Crystals that contain antimony: linear thermal expansion coefficient at 300 K, entropy at 298 K and bulk modulus

This table covers linear thermal expansion coefficient at 300 K, entropy at 298 K and bulk modulus for 9 crystals that contain antimony. The numbers come from calculations. They were run in UPET with PET-OMAD-S.

| crystal | structure | linear thermal expansion at 300 K (×10⁻⁶/K) | entropy at 298 K (J/(K·mol of atoms)) | bulk modulus (GPa) |
|---|---|---|---|---|
| KZnSb | P4/nmm | 30.6 | 44.18 | 24.0 |
| YAgSb2 | P4/nmm | 16.5 | 42.92 | 70.8 |
| CaAuSb | half-Heusler | 15.6 | 41.70 | 61.7 |
| AlIn2Sb3 | P3m1 | 8.5 | 40.39 | 45.9 |
| Mg2AgPdSb2 | P-4m2 | 16.0 | 37.33 | 68.5 |
| GaAlSb2 | I-42d | 5.6 | 36.16 | 48.2 |
| Sc4NiPd3Sb4 | P-43m | 10.3 | 33.59 | 103.3 |
| Mg4Ni3AgSb4 | P-43m | 13.7 | 33.18 | 79.9 |
| PbSb2O6 | P-31m | 6.9 | 22.70 | 96.8 |

A higher bulk modulus mostly goes with a lower entropy at 298 K. The link is not strict. YAgSb2 and GaAlSb2 break this trend. YAgSb2 has the higher bulk modulus of the two, 70.8 GPa against 48.2 GPa. Yet its entropy at 298 K is higher: 42.92 J/(K·mol of atoms) against 36.16 J/(K·mol of atoms). Among these crystals, Sc4NiPd3Sb4 has the highest bulk modulus. KZnSb has the lowest one.